Using SIESTA 5.4.2 and WC, the electron affinity and minimum direct gap were calculated for 7 films with (11-20) faces that contain arsenic. The results are tabulated below. Before these calculations, all structures were relaxed with r2SCAN.

| crystal | crystal structure | film | electron affinity (eV) | minimum direct gap (eV) |
|---|---|---|---|---|
| In5Sb2AsP2(11-20) | R3m | 6.5 Å | 4.39 | 0.596 |
| Al3AsPN(11-20) | P3m1 | 5.5 Å | 4.49 | 0.676 |
| Ga2In3As5(11-20) | R3m | 6.3 Å | 4.51 | 0.720 |
| In5As4P(11-20) | R3m | 8.6 Å | 3.93 | 1.018 |
| SrCuAs(11-20) | P6_3/mmc | 4.2 Å | 2.03 | 1.202 |
| AlGa2As3(11-20) | P3m1 | 4.0 Å | 3.53 | 1.911 |
| In2AsP(11-20) | R3m | 4.2 Å | 3.43 | 1.996 |

Of all entries, Ga2In3As5(11-20) shows the largest electron affinity (4.51 eV). At the other end stands SrCuAs(11-20), with 2.03 eV. Crystals with a larger minimum direct gap tend to have a smaller electron affinity, although the trend is not without exceptions. Ga2In3As5(11-20) and In5Sb2AsP2(11-20) run counter to this tendency. Ga2In3As5(11-20) has the larger minimum direct gap of the two, 0.720 eV against 0.596 eV, but a larger electron affinity, 4.51 eV against 4.39 eV.